Table of elastic constant C13 and density for crystals of space group P4/mmm that contain tungsten

The elastic constant C13 and density of 16 crystals of space group P4/mmm that contain tungsten were calculated with MACE-MPA-0, using MACE 0.3.16, and are given in the table. The mean atomic mass column comes from the formula, not from the calculations.

```
crystal     C13 (GPa)  density (g/cm³)  mean atomic mass (u)
WSeO6             -17              5.5                  44.9
ReWO6              32              6.9                  58.3
Al5NiW2           108              8.2                  70.2
Al5RuW2           122              8.5                  75.5
NiWSi2            211              9.7                  74.7
CoWSi2            214             10.3                  74.7
TiCo6W            157             10.4                  73.2
TaWSi2            -28             11.1                 105.2
TaWGe4             95             11.3                 109.2
VWN2              154             11.7                  65.7
Hf5WN6            183             14.0                  96.7
TaAlW4Mo2         223             14.7                 141.9
MnCo2Ni2W5        202             15.1                 120.9
TaVW2             202             15.6                 149.9
CoPtW6            238             18.6                 169.6
PtRhW6            251             18.6                 175.1
```

Of all entries, PtRhW6 has the highest elastic constant C13, 251 GPa, and TaWSi2 the lowest elastic constant C13, -28 GPa. A higher density generally goes with a higher elastic constant C13 here, though not in every case. Compare VWN2 and NiWSi2. VWN2 has a higher density (11.7 g/cm³ vs 9.7 g/cm³), but its elastic constant C13 is lower: 154 GPa vs 211 GPa. TaWSi2 and TaWGe4 differ little in density, 11.1 g/cm³ against 11.3 g/cm³, yet clearly in elastic constant C13, -28 GPa against 95 GPa.